**A table of density, density of states near the Fermi level, volume per atom and formation energy for crystals of space group P3m1**

All the values in the table below come from calculations, not measurements: optB86b-vdW in VASP 6.6.1 was used to work out the density, density of states near the Fermi level, volume per atom and formation energy of 6 crystals of space group P3m1.

```
crystal    density (g/cm³)  DOS within 0.2 eV of the Fermi level (states/eV per atom)  volume per atom (Å³)  formation energy (eV/atom)
TaWMoP3               10.3                                                       0.46                14.893                      -0.668
AlWCN                  8.3                                                       0.25                11.893                      -0.327
TaAlCN                 7.7                                                       0.50                12.570                      -0.586
GaIn2AsN2              6.2                                                       0.10                18.036                      -0.070
Sn3TeSe5               6.0                                                       0.19                27.163                      -0.316
GeSeS                  4.7                                                       0.22                21.416                      -0.248
```

The density of states near the Fermi level ranges from 0.10 states/eV per atom for GaIn2AsN2 up to 0.50 states/eV per atom for TaAlCN. As a rule, crystals with a higher formation energy have a lower density of states near the Fermi level, though there are exceptions. Compared with TaWMoP3, TaAlCN has the higher formation energy (-0.586 eV/atom against -0.668 eV/atom), yet its density of states near the Fermi level of 0.50 states/eV per atom is higher than the 0.46 states/eV per atom of TaWMoP3.